## Table of Poisson's ratio and Young's modulus for crystals of space group Pmmm

Here we collect 19 crystals of space group Pmmm. For each, the Poisson's ratio and Young's modulus were calculated with PET-OMat-S, using UPET.

```
crystal       Poisson's ratio  Young's modulus (GPa)
YSc2AlN4                0.225                  313.7
Fe3CoNi5Pt3             0.238                  269.7
YSc2InN4                0.239                  266.2
YSc2GaN4                0.255                  261.3
Fe2CoNi5                0.269                  241.9
TaVO4                   0.323                  209.0
Fe7Ni                   0.284                  182.7
MnAlNiIr                0.343                  174.1
AlNiAgPt                0.329                  164.3
Ta3NbSi4                0.337                  162.5
Ti4Al7Rh                0.266                  162.1
MnFeNi2                 0.298                  156.1
Mn2Al4GaNi              0.307                  134.5
Ti2ZnSn                 0.285                  133.2
Ti2V2Si3Ge              0.344                  132.8
GaNi2Cu2Ag3             0.358                  106.2
Al4NiCu3                0.394                   82.2
CaLaSn5Pb               0.325                   48.8
Cs2SnPbI3Cl3            0.313                   19.9
```

Among these crystals, Al4NiCu3 has the highest Poisson's ratio, at 0.394, and YSc2AlN4 the lowest Poisson's ratio, at 0.225. Crystals with a higher Young's modulus mostly have a lower Poisson's ratio, although this is a tendency rather than a strict rule. Not every pair follows this. Although MnAlNiIr has a higher Young's modulus than Ti2ZnSn (174.1 GPa against 133.2 GPa), its Poisson's ratio is higher (0.343 against 0.285). Ta3NbSi4 and Ti4Al7Rh have nearly the same Young's modulus (162.5 GPa and 162.1 GPa), yet their values of Poisson's ratio differ clearly: 0.337 against 0.266. The 3 crystals that contain yttrium have a mean Poisson's ratio of 0.240, while the others have a mean of 0.313. The series YSc2AlN4 0.225, YSc2GaN4 0.255, YSc2InN4 0.239 changes only one element, taken from successive rows of one group. The Poisson's ratio goes up at some steps and down at others.